Computed density, density of states near the Fermi level and volume per atom of crystals that contain carbon

The table lists density, density of states near the Fermi level and volume per atom for 8 crystals that contain carbon, calculated at the r2SCAN level with VASP.

```
crystal      structure  density (g/cm³)  DOS within 0.2 eV of the Fermi level (states/eV per atom)  volume per atom (Å³)
Hf3Ti2C5          Immm             9.91                                                      0.125                 11.58
WC             WC type            15.66                                                      0.135                 10.38
Ta5Al2C3          R-3m            12.08                                                      0.166                 13.67
Hf3C2         P6_3/mmc            12.33                                                      0.238                 15.07
TaSiC2          P6_3mc             7.86                                                      0.313                 12.31
Si7C              C2/m             2.33                                                      0.365                 18.59
Ta2Si3Ge3C2        R3m             6.96                                                      0.519                 16.41
ZrHf5C2             C2            11.52                                                      0.635                 18.16
```

A larger volume per atom generally goes with a higher density of states near the Fermi level across these crystals. The tendency does not hold for Hf3Ti2C5 and WC. With a larger volume per atom (11.58 Å³ against 10.38 Å³), Hf3Ti2C5 still has a lower density of states near the Fermi level (0.125 states/eV per atom against 0.135 states/eV per atom). Among these crystals, the highest density of states near the Fermi level belongs to ZrHf5C2 and the lowest density of states near the Fermi level to Hf3Ti2C5.